### Calculated Debye temperature, estimated Vickers hardness, volume per atom and Poisson's ratio for crystals of three elements

The table summarizes the Debye temperature, estimated Vickers hardness, volume per atom and Poisson's ratio computed for 13 crystals of three elements, using the PET-OMat-S method as implemented in UPET.

```
crystal,elastic Debye temperature (K),estimated Vickers hardness (GPa),volume per atom (Å³),Poisson's ratio
Al3Ga2As5 (R3m),355,6.0,23.65,0.24
GeSn3C2 (P3m1),287,5.2,20.28,0.30
Ga3SbAs2 (I-4m2),284,5.0,25.83,0.24
Si3Sn3N8 (Pm),479,8.6,13.58,0.31
Al3Sb2As (P3m1),302,4.6,27.94,0.26
In3SbP2 (P3m1),237,3.6,29.60,0.28
Ga2AsP (P3m1),355,6.3,22.31,0.24
Si2Ge3Sn (I-4m2),335,5.8,24.38,0.23
Si5Ge2Sn (Amm2),412,7.0,22.88,0.23
Si5SnC6 (P3m1),906,23.5,11.41,0.17
AlIn5As6 (Pmm2),252,4.1,28.51,0.27
Ge5SnN8 (I-4),542,12.3,12.29,0.29
AlGa2Sb3 (I-4m2),262,4.5,30.09,0.24
```

Among the crystals listed, Si3Sn3N8 exhibits the highest Poisson's ratio, at 0.31, while Si5SnC6 exhibits the lowest, at 0.17. For the crystals considered here, Poisson's ratio and Debye temperature vary largely independently of each other.